# Calculated basal-plane lattice thermal conductivity at 300 K and mean nearest-neighbour distance for crystals that contain arsenic

Below are 12 crystals that contain arsenic with their basal-plane lattice thermal conductivity at 300 K and mean nearest-neighbour distance, all computed at the PBEsol level using VASP 6.6.1.

| crystal | structure | basal-plane lattice thermal conductivity at 300 K (W/(m K)) | mean nearest-neighbour distance (Å) |
|---|---|---|---|
| LiBeAs | P4/nmm | 12.41 | 2.4248 |
| In3SbAsP | P3m1 | 10.08 | 2.6225 |
| In5As3P2 | R3m | 22.72 | 2.5875 |
| ZnGeAs2 | I-42d | 17.21 | 2.4405 |
| CaCd2As2 | P-3m1 | 2.68 | 2.7609 |
| Al3As2P | P3m1 | 52.64 | 2.4127 |
| Sr2AsI | R-3m | 1.77 | 3.1676 |
| RbSnAs | P6_3mc | 2.18 | 2.9471 |
| Al2Ga3As5 | R3m | 33.42 | 2.4542 |
| Sr2AsBr | R-3m | 1.88 | 3.1107 |
| AlGaIn2As4 | R3m | 17.84 | 2.5132 |
| Al2InSbAs2 | I-4m2 | 22.55 | 2.5434 |

Of all entries, Al3As2P has the highest basal-plane lattice thermal conductivity at 300 K, at 52.64 W/(m K), and Sr2AsI the lowest, at 1.77 W/(m K). Crystals with a higher basal-plane lattice thermal conductivity at 300 K tend to have a smaller mean nearest-neighbour distance. In5As3P2 runs against this trend: its basal-plane lattice thermal conductivity at 300 K is higher than that of LiBeAs (22.72 W/(m K) against 12.41 W/(m K)), yet its mean nearest-neighbour distance, at 2.5875 Å, is larger than the 2.4248 Å of LiBeAs. A further case is Al2InSbAs2 against ZnGeAs2. With 22.55 W/(m K), Al2InSbAs2 has the higher basal-plane lattice thermal conductivity at 300 K (against 17.21 W/(m K)), but its mean nearest-neighbour distance is larger, at 2.5434 Å compared with 2.4405 Å. Mean basal-plane lattice thermal conductivity at 300 K: 31.61 W/(m K) for the 4 crystals that contain aluminium, 8.87 W/(m K) for the others.